### Calculated Poisson's ratio, Young's modulus, formation energy and elastic constant C13 for crystals that contain tantalum

Calculated Poisson's ratio, Young's modulus, formation energy and elastic constant C13 of 8 crystals that contain tantalum (PBE, GPAW 26.7.0).

| crystal | Poisson's ratio | Young's modulus (GPa) | formation energy (eV/atom) | C13 (GPa) |
|---|---|---|---|---|
| KTaAg2S4 (I-42m) | 0.40 | 19.7 | -0.73 | 30.4 |
| TaNbW2 (P4/mmm) | 0.35 | 215.1 | -0.07 | 176.6 |
| TaMo2 (I4/mmm) | 0.30 | 286.1 | -0.17 | 153.4 |
| TaCo2Rh (P4/mmm) | 0.27 | 352.3 | -0.34 | 176.8 |
| KNaTa2O6 (P4/mmm) | 0.25 | 286.8 | -2.63 | 71.0 |
| Ta2SeC (P-6m2) | 0.23 | 348.3 | -0.42 | 122.3 |
| TaNbB2 (P4/mmm) | 0.23 | 398.2 | -0.64 | 86.0 |
| TaCrC2 (P4/mmm) | 0.22 | 451.3 | -0.22 | 98.8 |

Crystals with a higher Young's modulus mostly have a lower Poisson's ratio. The trend does not hold for TaCo2Rh and KNaTa2O6. TaCo2Rh has the higher Young's modulus, 352.3 GPa against 286.8 GPa, but its Poisson's ratio is higher, 0.27 against 0.25.